## Computed density of states near the Fermi level and work function of films that contain titanium

For 10 films that contain titanium, the density of states near the Fermi level and work function were computed with PW91 in SIESTA. The table shows them. Before these calculations, the structures were relaxed with PBEsol, a different method.

```
crystal	crystal structure	film	DOS within 0.2 eV of the Fermi level (states/eV per atom)	work function (eV)
TiGaNiRu(110)	P4mm	6.5 Å	0.49	4.37
TiCo(110)	–	8 Å, Ti at the surface	0.85	3.74
ZrTi4N5(001)	I4/m	8.6 Å	0.46	2.45
ZrTiCo2(110)	–	8 Å, Zr at the surface	0.76	3.11
ZrTi2C(11-20)	P6_3/mmc	7.6 Å	0.94	2.78
TiN(110)	rock salt	10.4 Å	0.45	2.81
TiSi(100)	Pnma	12.9 Å	0.51	2.68
HfTi2(11-20)	P-6m2	7.0 Å	1.81	3.77
ZrTiC(11-20)	R3m	8.0 Å	0.89	2.42
Ti6Al5Ga(001)	C2/m	17.8 Å	0.92	3.76
```

The work function ranges from 2.42 eV for ZrTiC(11-20) to 4.37 eV for TiGaNiRu(110). The density of states near the Fermi level does not follow the work function in any clear way in this set.